## Computed band gaps of crystals that contain magnesium

We calculated the band gaps of 19 crystals that contain magnesium with WC in FLEUR, and the table collects the results. Each crystal structure had been relaxed with PBE beforehand. The mean atomic mass is not a result of the calculations. It follows from the formula.

| crystal | band gap (eV) | mean atomic mass (u) |
|---|---|---|
| MgHgTe2 (P6_3mc) | 0.15 | 120.02 |
| MgCdTe2 (R3m) | 1.11 | 97.98 |
| La3Mg3Ga2Tl (P-6) | 0.00 | 92.61 |
| CaMg2Sb2 (P-3m1) | 0.79 | 66.44 |
| Ba2MgWO6 (Fm-3m) | 2.82 | 57.88 |
| CsMgCl3 (P6_3/mmc) | 5.02 | 52.71 |
| MgTaO3 (cubic perovskite) | 0.00 | 50.65 |
| MgCdSn2O6 (R3) | 1.51 | 47.01 |
| Mg3Se2S (Imm2) | 2.48 | 43.82 |
| MgSnO3 (R-3) | 2.50 | 38.20 |
| MgAgF3 (cubic perovskite) | 1.91 | 37.83 |
| CaMgCuS3 (P-62m) | 0.00 | 37.35 |
| Mg5HgO6 (C2/m) | 1.42 | 34.84 |
| Mg7Zr (Fm-3m) | 0.00 | 32.67 |
| MgZnO2 (C2/m) | 1.97 | 30.42 |
| Mg2ZnO3 (Immm) | 2.63 | 27.00 |
| Mg4SiSnO8 (F-43m) | 2.89 | 26.57 |
| Mg3ZnO4 (Cmmm) | 3.12 | 25.29 |
| Mg4N (Pm-3m) | 0.00 | 22.25 |

The mean atomic mass does not follow the band gap in any clear way here.